Computed distance to the site's neighbours, maximum atomic spin moment and maximum gap near the Fermi level for lead-doped crystals

Here are 7 lead-doped crystals. Their distance to the site's neighbours, maximum atomic spin moment and maximum gap near the Fermi level were calculated with PBEsol in VASP 6.6.1.

| crystal | crystal structure | defect | mean distance to neighbours (Å) | max. spin moment of an atom (μB) | max. gap near the Fermi level (eV) |
|---|---|---|---|---|---|
| AlFe2BiO6 | R3 | Pb-doped, cell of 40 atoms | 2.50 | 3.65 | 0.2 |
| BiFeO3 | R3c | Pb-doped, cell of 30 atoms | 2.53 | 3.60 | 0.2 |
| Ba2TiMnO6 | Fm-3m | Pb-doped, cell of 40 atoms | 2.75 | 2.58 | 0.9 |
| GaBN2 | P3m1 | Pb-doped, cell of 48 atoms | 2.15 | 0.27 | 0.9 |
| Al2O3 | C2/m | Pb-doped, cell of 30 atoms | 2.28 | 0.27 | 2.7 |
| Al3GaB2N6 | Cm | Pb-doped, cell of 36 atoms | 2.19 | 0.20 | 1.8 |
| Al5BN6 | R3 | Pb-doped, cell of 48 atoms | 2.26 | 0.14 | 1.8 |

Where the maximum atomic spin moment is larger, the distance to the site's neighbours is mostly larger as well. One exception is Pb-doped AlFe2BiO6. Its maximum atomic spin moment is larger than that of Pb-doped Ba2TiMnO6 (3.65 μB vs 2.58 μB), but its distance to the site's neighbours is smaller (2.50 Å vs 2.75 Å). The distance to the site's neighbours averages 2.20 Å over the 3 crystals that contain boron and 2.51 Å over the rest.